### Comparing lattice parameter c, formation energy and elastic constant C12 across crystals of space group R3c

We use GPAW with PBE to calculate the lattice parameter c, formation energy and elastic constant C12 of 6 crystals of space group R3c. The table shows the results. The mean atomic mass does not come from the calculations. It follows directly from the chemical formula.

| crystal | c (Å) | mean atomic mass (u) | formation energy (eV/atom) | C12 (GPa) |
|---|---|---|---|---|
| MgTiO3 | 13.8955 | 24.0 | -2.92 | 118 |
| GaInS3 | 17.2968 | 56.1 | -0.51 | 73 |
| AlInS3 | 17.0221 | 47.6 | -0.76 | 67 |
| MgSiO3 | 12.6080 | 20.1 | -2.54 | 148 |
| ScAlO3 | 13.3730 | 24.0 | -3.20 | 165 |
| AlInO3 | 13.5478 | 38.0 | -2.19 | 144 |

Most crystals follow one pattern here: the higher the elastic constant C12, the smaller the lattice parameter c. Compared with AlInS3, GaInS3 goes against the trend. It has a higher elastic constant C12, 73 GPa instead of 67 GPa, and still its lattice parameter c of 17.2968 Å is larger than the 17.0221 Å of AlInS3. Of all the crystals here, ScAlO3 shows the highest elastic constant C12, at 165 GPa, while AlInS3 shows the lowest elastic constant C12, at 67 GPa.